# Table of outward shift of the neighbours and density of states near the Fermi level for carbon vacancies

The table below gives the outward shift of the neighbours and density of states near the Fermi level of 10 carbon vacancies, calculated with PBEsol in the unnamed plane-wave code.

| crystal | crystal structure | defect | mean outward shift of neighbours (Å) | DOS within 0.4 eV of the Fermi level (states/eV per atom) |
|---|---|---|---|---|
| TiWSi3C5 | P3m1 | C vacancy (next to 1 Si and 3 Ti), cell of 39 atoms | −0.091 | 0.35 |
| MgTiCo6C2 | P4/mmm | C vacancy, cell of 39 atoms | −0.059 | 0.65 |
| ThAl4C4 | I4/m | C vacancy, cell of 26 atoms | 0.075 | 0.17 |
| ZrHf4C5 | C2/m | C vacancy (next to 6 Hf), cell of 29 atoms | 0.082 | 0.18 |
| LaBC | I4mm | C vacancy, cell of 23 atoms | −1.513 | 0.43 |
| NbW2Mo2C5 | P3m1 | C vacancy (next to 6 Mo), cell of 39 atoms | 0.019 | 0.33 |
| Hf2CO | R-3m | C vacancy, cell of 27 atoms | 0.000 | 0.36 |
| TaC | rock salt | C vacancy, cell of 31 atoms | 0.042 | 0.32 |
| ZrTa4C5 | C2/m | C vacancy (next to 5 Ta and 1 Zr), cell of 29 atoms | 0.084 | 0.31 |
| Hf3CN2 | Immm | C vacancy, cell of 29 atoms | 0.072 | 0.27 |

- The outward shifts of the neighbours and densities of states near the Fermi level broadly run in opposite directions: crystals with a larger outward shift of the neighbours mostly show a lower density of states near the Fermi level.
- The C vacancy in ZrTa4C5 is an exception: its outward shift of the neighbours is larger than that of the C vacancy in ThAl4C4 (0.084 Å against 0.075 Å), yet its density of states near the Fermi level is higher (0.31 states/eV per atom against 0.17 states/eV per atom).
- The highest density of states near the Fermi level in the table belongs to the C vacancy in MgTiCo6C2, at 0.65 states/eV per atom, and the lowest to the C vacancy in ThAl4C4, at 0.17 states/eV per atom.